The density, formation energy and volume per atom of 15 crystals that contain zirconium are collected here. Each value is the result of a calculation with optB88-vdW in CP2K.

```
crystal,structure,density (g/cm³),formation energy (eV/atom),volume per atom (Å³)
ZrPbS3,R3m,5.142,-1.27,25.5
ZrSeS,P3m1,4.578,-1.62,24.5
ZrSeS,R3m,4.621,-1.45,24.2
ZrSiTe,P4/nmm,5.893,-0.78,23.2
Zr2MoSnS8,P3m1,4.146,-1.17,21.8
Zr3TaSi2Ge2,Pm,7.594,-0.59,17.9
ZrHfMo2Si4,Pmm2,7.064,-0.24,16.9
ZrTi2TaSi4Ge4,C222,6.547,-0.30,16.3
Zr6AlSiC4,P-6m2,5.772,-0.91,15.6
Zr3HfC4,Cmmm,8.083,-1.07,12.8
Zr3HfC3N,Amm2,8.249,-1.37,12.6
Zr2HfCN2,P3m1,8.980,-1.74,12.4
ZrTa2N3,P-3m1,12.282,-1.48,11.2
ZrW2N3,P-3m1,12.784,-0.72,10.8
ZrHfTi6N8,P2/m,6.802,-1.95,10.2
```

Crystals with a larger volume per atom tend to have a lower density. Zr3HfC3N and ZrHfTi6N8 go against this. Although Zr3HfC3N has the larger volume per atom of the two (12.6 Å³ and 10.2 Å³), its density of 8.249 g/cm³ is higher than the 6.802 g/cm³ of ZrHfTi6N8.

The higher density of Zr3HfC3N comes from the mass of its atoms. They average 63 u, compared with 42 u for ZrHfTi6N8, and this outweighs the larger volume per atom of Zr3HfC3N. ZrPbS3 and Zr2MoSnS8 form a further exception. For ZrPbS3 the volume per atom is 25.5 Å³ and for Zr2MoSnS8 it is 21.8 Å³, so ZrPbS3 has the larger volume per atom. Even so, the density of ZrPbS3, 5.142 g/cm³, is higher than that of Zr2MoSnS8, 4.146 g/cm³. ZrPbS3 has the larger volume per atom, yet it is the denser of the two. The reason is that its atoms are heavier on average: 79 u against 54 u for Zr2MoSnS8. The 4 crystals that contain sulfur have a mean volume per atom of 24.0 Å³. For the others, the mean is 14.5 Å³. Among these crystals, ZrPbS3 has the largest volume per atom (25.5 Å³) and ZrHfTi6N8 the smallest volume per atom (10.2 Å³). Calculations of this kind do not show whether all of these crystals can be made. Some of them exist only on paper.